### Calculated values: density, maximum zone-centre phonon frequency without LO shift and minimum optical phonon frequency of crystals that contain carbon

All values below are calculated results, not measurements: density, maximum zone-centre phonon frequency without LO shift and minimum optical phonon frequency of 12 crystals that contain carbon, obtained with PBEsol using the unnamed plane-wave code.

| crystal | structure | density (g/cm³) | max. phonon at Γ, no LO shift (cm⁻¹) | min. optical phonon at Γ (cm⁻¹) |
|---|---|---|---|---|
| Ti2Ga6C | Fm-3m | 6.5 | 307 | −198 |
| Ti4Mo2CN | P-3m1 | 6.6 | 651 | −51 |
| TaWC2 | P-3m1 | 14.8 | 679 | 131 |
| WSiC2 | I-42d | 8.5 | 710 | −56 |
| Si5C | P-3m1 | 2.6 | 719 | 52 |
| TiTaNb2C4 | P2/m | 8.9 | 721 | 132 |
| Ta2NbC3 | P-62c | 11.4 | 797 | −120 |
| HfSi3CN3 | P4mm | 7.0 | 860 | −124 |
| SnC7 | P3m1 | 5.4 | 1209 | 48 |
| Ga3RuC4 | Immm | 6.6 | 1320 | 83 |
| Ga2BC2 | I4/mmm | 5.4 | 1528 | −123 |
| CaSbCN | R3m | 3.5 | 1744 | 67 |

The highest minimum optical phonon frequency in the table belongs to TiTaNb2C4 (132 cm⁻¹), the lowest to Ti2Ga6C (−198 cm⁻¹). Knowing the minimum optical phonon frequency of a crystal here tells you little about its density. With minimum optical phonon frequency at 131 cm⁻¹ and 132 cm⁻¹, TaWC2 and TiTaNb2C4 are almost equal there, yet their density differs: 14.8 g/cm³ against 8.9 g/cm³. In this table an imaginary frequency is listed as a negative number. Any such entry shows that the structure, as given, is not stable.